Calculated mean nearest-neighbour distance and net spin moment per atom: crystals of space group P-3m1

The mean nearest-neighbour distance and net spin moment per atom in the following table are calculated values. They were obtained with PBE in VASP 6.6.1 for 9 crystals of space group P-3m1.

```
crystal,mean nearest-neighbour distance (Å),net moment per atom (μB)
EuCd2Sb2,3.00,1.4
MgMn2Te3,2.91,0.0
YMn2Sb2,2.79,1.6
NbMnSb2,2.74,0.9
Ni3Ag2Au,2.64,0.1
Fe5Pd,2.54,2.3
VMnAs2,2.50,0.9
Gd2SeO2,2.46,2.8
HfZnCu2O4,1.90,0.0
```

If you sort the crystals by net spin moment per atom, the mean nearest-neighbour distance column shows no clear pattern.